Each of the 10 crystals that contain copper below appears with its formation energy and density of states near the Fermi level, computed with HSE06 in the unnamed plane-wave code.

| crystal | formation energy (eV/atom) | DOS within 0.2 eV of the Fermi level (states/eV per atom) |
|---|---|---|
| Sc2CuO4 (I4/mmm) | -2.605 | 0.073 |
| Lu2CuO4 (I4/mmm) | -2.683 | 0.077 |
| La2CuO4 (I4/mmm) | -2.668 | 0.085 |
| AlCuPt2 (I4/mmm) | -0.864 | 0.185 |
| AlCuPd2 (I4/mmm) | -0.786 | 0.189 |
| InCu5 (P-62m) | -0.022 | 0.240 |
| Cu2C (antifluorite) | 1.077 | 0.382 |
| CuAuPd4Sn2 (Pmmm) | -0.483 | 0.431 |
| CuSiP2 (I-42d) | -0.100 | 0.459 |
| AlCuRu2 (Heusler) | -0.067 | 0.927 |

Where the formation energy is higher, the density of states near the Fermi level is in most cases higher too. Compared with CuAuPd4Sn2, InCu5 has the higher formation energy (-0.022 eV/atom against -0.483 eV/atom), but its density of states near the Fermi level, 0.240 states/eV per atom, is lower than the 0.431 states/eV per atom of CuAuPd4Sn2. Split by whether they contain oxygen, the crystals give mean values of formation energy of -2.652 eV/atom for the 3 that do and -0.178 eV/atom for those that do not. Of all entries, Cu2C has the highest formation energy (1.077 eV/atom) and Lu2CuO4 the lowest (-2.683 eV/atom).